Calculated density, formation energy and mean nearest-neighbour distance of crystals that contain hafnium

Each row of the table is one of 12 crystals that contain hafnium. The density, formation energy and mean nearest-neighbour distance are given for each. The calculations used r2SCAN and were run in VASP.

| crystal | density (g/cm³) | formation energy (eV/atom) | mean nearest-neighbour distance (Å) |
|---|---|---|---|
| Zr3HfS8 (C222) | 4.1 | -1.7113 | 2.53 |
| HfSn3Se4S4 (R-3m) | 5.3 | -0.7131 | 2.62 |
| ZrHfS4 (Pmmn) | 5.4 | -1.5557 | 2.53 |
| Y4HfTi3O14 (R-3m) | 5.7 | -3.7628 | 2.03 |
| MgHfO3 (P4mm) | 6.2 | -3.1738 | 2.01 |
| KHfTiBiO6 (F-43m) | 7.4 | -2.7081 | 2.13 |
| Zr2HfO6 (I4/mmm) | 7.8 | -3.7791 | 2.19 |
| Zr3HfN4 (P-3m1) | 8.8 | -1.9532 | 2.28 |
| ZrHfSiN3 (P3m1) | 9.0 | -1.1801 | 2.08 |
| Hf5TiSi4 (P4/m) | 10.0 | -0.8366 | 2.60 |
| Hf2N2O (P2/c) | 10.8 | -2.4888 | 2.08 |
| HfPt2 (I4/mmm) | 18.4 | -1.1327 | 2.78 |

There is a trend here. As the formation energy goes up, the mean nearest-neighbour distance tends to go up too. Expect some exceptions. Here is a case that breaks the rule. ZrHfSiN3 has a formation energy of -1.1801 eV/atom, Zr3HfN4 one of -1.9532 eV/atom. So the formation energy is higher for ZrHfSiN3. Its mean nearest-neighbour distance is 2.08 Å, though, and that is smaller than 2.28 Å for Zr3HfN4. For HfPt2 the mean nearest-neighbour distance is 2.78 Å. No crystal in the table goes above that. For MgHfO3 it is 2.01 Å, and none goes below.

Some of these crystals exist only on paper. Calculations like these do not settle whether they can be made.